Crystals that contain oxygen: elastic constant C44, bulk modulus and volume per atom

The table below lists the elastic constant C44, bulk modulus and volume per atom of 14 crystals that contain oxygen, all calculated with MACE-MPA-0 in MACE.

| crystal | C44 (GPa) | bulk modulus (GPa) | volume per atom (Å³) |
|---|---|---|---|
| CoBiSO2 (P4mm) | 13 | 64.58 | 15.99 |
| BaZr2PbO6 (P4/mmm) | 64 | 156.14 | 15.17 |
| ReWO6 (P4/mmm) | 63 | 209.52 | 14.00 |
| CdO (rock salt) | 42 | 122.92 | 13.60 |
| Mg4SiSnO8 (I-4) | 50 | 102.35 | 12.92 |
| TiCd2SnO6 (R3) | 24 | 135.10 | 12.91 |
| ScAlBi2O6 (R-3) | 51 | 99.56 | 12.76 |
| Sc3Zn2InO8 (R-3m) | 55 | 149.47 | 12.49 |
| LiAgO (P4/mmm) | 28 | 77.98 | 12.34 |
| La2AlFeO6 (P4/mmm) | 107 | 178.34 | 11.67 |
| TaNbGa2O8 (I-4m2) | 54 | 217.49 | 11.39 |
| MgTiO3 (R-3) | 73 | 160.78 | 10.64 |
| VO2 (rutile) | 85 | 210.11 | 10.34 |
| Li2O (antifluorite) | 46 | 84.15 | 8.45 |

The highest bulk modulus belongs to TaNbGa2O8 (217.49 GPa), the lowest to CoBiSO2 (64.58 GPa). Bulk modulus and elastic constant C44 tend to move together here. The crystals with a higher bulk modulus mostly show a higher elastic constant C44. This does not hold for TaNbGa2O8 and MgTiO3, though: the bulk modulus of TaNbGa2O8 is higher (217.49 GPa compared with 160.78 GPa), yet its elastic constant C44 is lower than that of MgTiO3 (54 GPa compared with 73 GPa).